## Linear thermal expansion coefficient at 300 K, bulk modulus and transverse speed of sound for a set of crystals of three elements

The following table collects the calculated linear thermal expansion coefficient at 300 K, bulk modulus and transverse speed of sound of 8 crystals of three elements. The calculations were carried out in Quantum ESPRESSO 7.5 at the PBEsol level.

| crystal | structure | linear thermal expansion at 300 K (×10⁻⁶/K) | bulk modulus (GPa) | transverse speed of sound (km/s) |
|---|---|---|---|---|
| MgNiAs | half-Heusler | 15.4 | 102 | 2.748 |
| CsCdF3 | cubic perovskite | 13.8 | 62 | 2.143 |
| La2SbP | P4/mmm | 11.4 | 66 | 2.516 |
| Sc3SnB | Pm-3m | 8.9 | 89 | 4.035 |
| SrSb2O6 | P-31m | 6.2 | 96 | 2.949 |
| Zr2TaB6 | R-3m | 4.9 | 273 | 5.344 |
| VInO4 | Cmcm | 4.8 | 82 | 2.987 |
| AlB3N4 | Cm | 2.6 | 307 | 8.033 |

The bulk modulus and the transverse speed of sound tend to rise together across the table. An exception is MgNiAs compared with Sc3SnB. Although MgNiAs has the higher bulk modulus, 102 GPa against 89 GPa, its transverse speed of sound of 2.748 km/s is lower than the 4.035 km/s of Sc3SnB. Of all crystals listed, AlB3N4 has the highest bulk modulus (307 GPa) and CsCdF3 the lowest (62 GPa). A mean bulk modulus of 223 GPa is found for the 3 crystals that contain boron, and one of 82 GPa for the rest.